### Minimum direct gap and lattice parameter a for a set of crystals with the cubic perovskite structure

Using Quantum ESPRESSO with AM05, we calculated the minimum direct gap and lattice parameter a of 12 crystals with the cubic perovskite structure. The results are tabulated here.

```
crystal  minimum direct gap (eV)  a (Å)
CaSiO3                       4.9  3.580
CaTiO3                       2.3  3.850
SrTiO3                       2.2  3.900
LiNbO3                       2.5  3.934
CaSnO3                       2.6  4.030
KZnF3                        5.3  4.082
BaZrO3                       3.3  4.196
CsGeCl3                      0.8  5.262
CsGeBr3                      0.5  5.520
CsPbCl3                      2.0  5.666
CsGeI3                       0.4  5.898
CsPbBr3                      1.6  5.944
```

Where the minimum direct gap is larger, the lattice parameter a is usually smaller. This does not hold for KZnF3 and CaTiO3: KZnF3 has the larger minimum direct gap (5.3 eV against 2.3 eV), but its lattice parameter a is larger (4.082 Å against 3.850 Å).

The trend is also broken by BaZrO3, whose minimum direct gap (3.3 eV) is larger than that of SrTiO3 (2.2 eV) but whose lattice parameter a (4.196 Å) is larger than the 3.900 Å found for SrTiO3. Minimum direct gaps range from 0.4 eV for CsGeI3 to 5.3 eV for KZnF3.